**Computed elastic constant C44 and elastic constant C11 of crystals that contain mercury**

This table gives calculated values of the elastic constant C44 and elastic constant C11 for 9 crystals that contain mercury. All values come from PBEsol calculations run in GPAW.

```
crystal            structure  C44 (GPa)  C11 (GPa)
CsHgCl3     cubic perovskite         10       57.1
Hg4Te3Se               P-4m2         20       67.8
ZnHg2Te3               I-4m2         23       70.3
HgS              zinc blende         24       70.3
MgHgSn2As4               I-4         30       72.1
Cd2HgSe3                P3m1         13       76.3
Mg2HgSe2S              I-4m2         23       79.1
Cd2HgSe2S              I-4m2         23       81.7
LaZnHg2              Heusler          7       84.8
```

With 30 GPa, the elastic constant C44 of MgHgSn2As4 is the highest in this table. The elastic constant C44 of LaZnHg2, 7 GPa, is the lowest. For these crystals, knowing the elastic constant C11 tells you little about the elastic constant C44.